**Work function and density of states near the Fermi level of films with (101) faces**

For 9 films with (101) faces, we calculated the work function and density of states near the Fermi level. The calculations used r2SCAN and were carried out in the unnamed code. The geometries used here were relaxed in advance with PBE.

```
crystal           crystal structure                     film  work function (eV)  DOS within 0.2 eV of the Fermi level (states/eV per atom)
TiV4Si3(101)                 I4/mcm                    8.5 Å                4.25                                                        0.7
FeNi(101)                    P4/mmm                   12.3 Å                4.92                                                        0.7
CuO(101)                   P4_2/mmc                   10.2 Å                5.52                                                        0.6
Al2Fe3Ni5(101)                    –  10 Å, Al at the surface                4.73                                                        0.5
CrSb2(101)                   I4/mcm                    6.5 Å                4.61                                                        0.5
In2Ag(101)                   I4/mcm                    6.6 Å                4.06                                                        0.5
Na2Zn(101)                   I4/mcm                   11.2 Å                2.69                                                        0.5
ZnPd(101)                    P4/mmm                    4.4 Å                4.57                                                        0.3
Ca3Cu2Cl2O4(101)             I4/mmm                    3.8 Å                5.27                                                        0.3
```

At the top of the work function scale sits CuO(101), with 5.52 eV. At the bottom sits Na2Zn(101), with 2.69 eV. There is no clear link between the work function and the density of states near the Fermi level in these crystals. By work function, CrSb2(101) and ZnPd(101) are close to twins, at 4.61 eV and 4.57 eV. By density of states near the Fermi level, they are clearly apart, at 0.5 states/eV per atom and 0.3 states/eV per atom.